The table below gives the density and volume per atom of 9 crystals that contain carbon, calculated with LDA in VASP. The column for mean atomic mass follows from each formula alone and is independent of the calculations.

```
crystal  structure  density (g/cm³)  volume per atom (Å³)  mean atomic mass (u)
Ta2C     CdI2 type            15.42                  13.4                   125
WC            Cmmm            14.53                  11.2                    98
LuNiC2        Amm2             9.80                  10.9                    64
Mo2C     CdI2 type             9.30                  12.1                    68
LaNiC2        Amm2             6.98                  13.2                    55
Y2CF2        P-3m1             5.43                  13.9                    46
CdP2C        P-4m2             4.80                  16.1                    47
CO2       P4_32_12             3.34                   7.3                    15
Si3C            Pm             2.65                  15.1                    24
```

The mean atomic mass and the density broadly rise together: entries whose mean atomic mass is higher mostly have a density that is higher too. An exception is Mo2C compared with LuNiC2: although the mean atomic mass of Mo2C is higher (68 u against 64 u), its density is lower (9.30 g/cm³ against 9.80 g/cm³).

Mo2C has heavier atoms than LuNiC2, yet each occupies 12.1 Å³ on average against 10.9 Å³. This larger volume per atom accounts for its lower density. The highest density in the table belongs to Ta2C (15.42 g/cm³). The lowest density belongs to Si3C (2.65 g/cm³).